For this part of the work we calculated the density of states near the Fermi level, lattice parameter a and lattice parameter b of 9 crystals of space group Pnma, using r2SCAN as implemented in GPAW 26.7.0, and the results are collected in the table below.

| crystal | DOS within 0.2 eV of the Fermi level (states/eV per atom) | a (Å) | b (Å) |
|---|---|---|---|
| VS | 0.9 | 5.86 | 3.22 |
| TiSi | 0.3 | 6.51 | 3.64 |
| ZrTe | 0.4 | 7.42 | 3.81 |
| CoP | 0.5 | 5.04 | 3.26 |
| GaIr | 0.5 | 6.16 | 2.96 |
| RhGe | 0.5 | 5.66 | 3.34 |
| CrP | 0.7 | 5.32 | 3.07 |
| PdGe | 0.2 | 5.80 | 3.54 |
| ZrSi | 0.2 | 7.00 | 3.79 |

In most cases, the crystals whose density of states near the Fermi level is higher are those whose lattice parameter b is smaller. This tendency does not hold everywhere. ZrTe has a higher density of states near the Fermi level than PdGe (0.4 states/eV per atom against 0.2 states/eV per atom), yet its lattice parameter b of 3.81 Å is larger than the 3.54 Å of PdGe.